For 8 crystals of three elements, we calculated the minimum direct gap and formation energy with MS2, using GPAW 26.7.0, and the results are collected in the table below.

| crystal | structure | minimum direct gap (eV) | formation energy (eV/atom) |
|---|---|---|---|
| GaInN2 | P-4m2 | 0.268 | -0.146 |
| HfRhAs | half-Heusler | 0.479 | -0.952 |
| HfGaAu | half-Heusler | 0.879 | -0.536 |
| Ag3BrCl2 | P-6m2 | 0.995 | -0.324 |
| MgZnSe2 | P3m1 | 2.085 | -0.993 |
| GaBN2 | R3m | 3.144 | -0.389 |
| K3BrCl2 | P-6m2 | 5.048 | -2.004 |
| Na3Cl2F | I4/mmm | 5.594 | -2.108 |

The largest minimum direct gap in the table belongs to Na3Cl2F (5.594 eV), and the smallest belongs to GaInN2 (0.268 eV). There is a broad tendency for the formation energy to be lower in crystals whose minimum direct gap is larger. An exception is Ag3BrCl2: its minimum direct gap is larger than that of HfRhAs (0.995 eV against 0.479 eV), yet its formation energy is higher (-0.324 eV/atom against -0.952 eV/atom). The mean minimum direct gap is 3.879 eV among the 3 crystals that contain chlorine and 1.371 eV among the rest.